The table lists the maximum atomic spin moment, density of states near the Fermi level and degree of spin polarisation near the Fermi level of 12 crystals of space group P4/mmm, calculated with SCAN in VASP. Before these calculations, the structures had been relaxed with another method, r2SCAN. Unlike the other columns, the mean atomic mass is not calculated but taken from the formula.

```
crystal	max. spin moment of an atom (μB)	mean atomic mass (u)	DOS within 0.2 eV of the Fermi level (states/eV per atom)	degree of spin polarisation (%)
CaMnO2	3.472	31.75	0.2	9
CaCrO2	3.033	31.02	0.2	17
NaLaRu2O6	1.371	46.00	0.2	92
Mn4Al5Co	2.798	41.36	0.4	37
Ca2TiVO6	0.952	27.50	0.2	99
Sr2TiVO6	0.975	37.00	0.2	100
Ba2TiVO6	1.028	46.95	0.2	100
Ba2NbFeO6	4.003	51.94	0.2	56
TiVPb2O6	1.032	60.92	0.2	100
KLaRu2O6	1.363	47.61	0.2	92
CaNiO2	0.494	32.69	0.5	58
LaTiAl2O6	1.026	33.67	0.1	100
```

In most cases, a crystal with a higher degree of spin polarisation near the Fermi level has a smaller maximum atomic spin moment. Compare TiVPb2O6 with CaNiO2. The degree of spin polarisation near the Fermi level of TiVPb2O6 is higher (100 % against 58 %), while its maximum atomic spin moment is larger (1.032 μB against 0.494 μB). A second exception involves Ba2TiVO6 and Ca2TiVO6. Ba2TiVO6 has the higher degree of spin polarisation near the Fermi level (100 % against 99 %), yet its maximum atomic spin moment of 1.028 μB is larger than the 0.952 μB found for Ca2TiVO6. Keep in mind that some of these crystals exist only on paper. Whether each of them can be made is not something these calculations tell us.